**Crystals of space group I4_1md: minimum optical phonon frequency, volume per atom and maximum zone-centre phonon frequency without LO shift**

The rows hold 8 crystals of space group I4_1md. Their minimum optical phonon frequency, volume per atom and maximum zone-centre phonon frequency without LO shift are calculated values, obtained with SevenNet-0 in SevenNet.

\begin{tabular}{lrrr}
\hline
crystal & min. optical phonon at Γ (cm⁻¹) & volume per atom (Å³) & max. phonon at Γ, no LO shift (cm⁻¹) \\
\hline
TaAlSe4 & -38.2 & 23.890 & 300.09 \\
TaAlS4 & -89.6 & 20.140 & 408.21 \\
NbAs & 107.4 & 17.991 & 216.86 \\
NbP & 128.4 & 16.197 & 307.89 \\
HfVO4 & -131.7 & 11.633 & 735.94 \\
NbN & 152.1 & 11.076 & 546.45 \\
SnSiO4 & -153.2 & 10.289 & 828.46 \\
FeMoB2 & 77.4 & 9.445 & 598.59 \\
\hline
\end{tabular}

The volume per atom of TaAlSe4 is the largest here, at 23.890 Å³. That of FeMoB2 is the smallest, at 9.445 Å³. Maximum zone-centre phonon frequency without LO shift and volume per atom run in opposite directions, as a rule. A higher maximum zone-centre phonon frequency without LO shift mostly comes with a smaller volume per atom. TaAlSe4 breaks the tendency. With 300.09 cm⁻¹, its maximum zone-centre phonon frequency without LO shift is higher than the 216.86 cm⁻¹ of NbAs. Its volume per atom of 23.890 Å³ is larger than the 17.991 Å³ of NbAs. Down one group of the periodic table: NbN 11.076 Å³, NbP 16.197 Å³, NbAs 17.991 Å³. The volume per atom rises at each step.

Read negative frequencies as imaginary ones. Any imaginary mode shows that this form of the structure is not stable.